We consider here 19 point defects in crystals that contain silver, whose outward shift of the neighbours and maximum shift of a host atom were computed with PET-OMAD-S in UPET 0.3.1 and are listed in the table that follows.

```
crystal      crystal structure                                                            defect  mean outward shift of neighbours (Å)  max. shift of a host atom (Å)
ZnAg                 CsCl type                                      Ag vacancy, cell of 31 atoms                                -0.153                          0.153
Ca3Ag3SbAs2              P-62m                                      Ca vacancy, cell of 26 atoms                                -0.034                          0.196
YAgAu4                   F-43m                                Y-on-Au antisite, cell of 24 atoms                                -0.006                          1.037
Li3Ag                    Fm-3m                                      Ag vacancy, cell of 31 atoms                                -0.058                          0.199
AlCu2Ag                   P3m1                               Cu-on-Al antisite, cell of 36 atoms                                -0.027                          0.051
AlAg                   WC type                               Ag-on-Al antisite, cell of 36 atoms                                 0.009                          0.057
Cu8Ag3AuSn4                 Cm                 Ag-on-Cu antisite (site 6 of 6), cell of 32 atoms                                 0.042                          0.104
Al9CuAgIr                 P4mm              Al vacancy (next to 8 Al and 4 Ir), cell of 23 atoms                                -0.091                          0.150
Al5Cu2AgIr2                 Cm  Al vacancy (next to 2 Ag, 2 Al, 3 Cu and 3 Ir), cell of 29 atoms                                -0.034                          0.307
LaAgSb2                 P4/nmm                                      Ag vacancy, cell of 31 atoms                                -0.024                          0.083
MgAgSb                  P4/nmm                               Ag-on-Sb antisite, cell of 24 atoms                                -0.066                          0.132
Li6ZnAg                   R-3m                               Ag-on-Zn antisite, cell of 32 atoms                                 0.011                          0.015
Ag3AsS4                  P-43m                                As-on-S antisite, cell of 32 atoms                                -0.081                          0.104
Cu3AgAs4S4                  Pm                         S vacancy (site 2 of 4), cell of 23 atoms                                 0.037                          0.868
AgAuTe4                   P2/c                        Te vacancy (4-fold site), cell of 23 atoms                                 0.083                          0.301
TaAgO3                    R-3c                               Ag-on-Ta antisite, cell of 30 atoms                                 0.196                          0.709
Ag2O                     Pn-3m                                       O vacancy, cell of 47 atoms                                -0.357                          0.357
Ag3Au                   I4/mmm                        Ag vacancy (site 2 of 2), cell of 31 atoms                                -0.036                          0.049
In4CuAg                   I422                               Ag-on-Cu antisite, cell of 24 atoms                                 0.059                          0.073
```

One looks in vain here for a systematic link between the maximum shift of a host atom and the outward shift of the neighbours. The outward shift of the neighbours is largest for the Ag-on-Ta antisite in TaAgO3, with 0.196 Å, and smallest for the O vacancy in Ag2O, with -0.357 Å.